Take 7 crystals of four elements. Their volume per atom, estimated Vickers hardness and band gap were worked out with r2SCAN+D3(BJ)-ATM in the unnamed plane-wave code, and that is what the table shows.

```
crystal      structure  volume per atom (Å³)  estimated Vickers hardness (GPa)  band gap (eV)
GaIn3SbAs3        Amm2                 28.35                                 4          0.000
In4SbAsP2         Pmm2                 28.27                                 4          0.214
GaIn3As3P         Amm2                 26.02                                 5          0.389
GaBPN             P3m1                 11.70                                20          0.761
AlGaIn4N6           Cm                 13.77                                11          0.824
Al2InSbP2         P3m1                 24.74                                 6          1.035
AlGaAsP     I2_12_12_1                 21.35                                 8          1.795
```

If you sort by volume per atom, the estimated Vickers hardnesses tend to drop as you go, so a larger volume per atom mostly goes with a lower estimated Vickers hardness. The 4 crystals that contain arsenic have a mean estimated Vickers hardness of 5 GPa, while the others average 12 GPa.